# Calculated values of volume per atom and longitudinal speed of sound for crystals that contain niobium

This table holds calculated values, not measured ones: the volume per atom and longitudinal speed of sound of 12 crystals that contain niobium, obtained with MACE-MPA-0+D3(BJ) in MACE 0.3.16.

```
crystal     structure  volume per atom (Å³)  longitudinal speed of sound (km/s)
ScNbSiGeO8      I-4m2                 11.11                                8.25
TaNbB2O8        I-4m2                  8.99                                8.24
LaNbSi2O8       I-4m2                 12.03                                7.29
TaNb2P3            Cm                 15.06                                7.19
TaNbN2           Imm2                 10.73                                7.18
TaNbAl2O8          P2                 10.22                                7.14
YNbO4            P2/c                 12.47                                6.56
Ba2YNbO6       P4/mmm                 15.45                                6.25
NbBiO4           P2/c                 13.32                                5.33
NbInC2         P6_3mc                 15.40                                5.13
NbAsO4            P-1                 13.73                                4.67
NbAu3Se4        P-43m                 25.93                                2.37
```

As a tendency, the volume per atom falls as the longitudinal speed of sound rises in this table. Compare LaNbSi2O8 with TaNbAl2O8. Although LaNbSi2O8 has the higher longitudinal speed of sound, 7.29 km/s against 7.14 km/s, its volume per atom of 12.03 Å³ is larger than that of TaNbAl2O8, 10.22 Å³. A further exception is TaNb2P3. Its longitudinal speed of sound is higher than that of YNbO4 (7.19 km/s against 6.56 km/s), yet its volume per atom is larger (15.06 Å³ against 12.47 Å³). I find the largest volume per atom for NbAu3Se4, 25.93 Å³, and the smallest for TaNbB2O8, 8.99 Å³.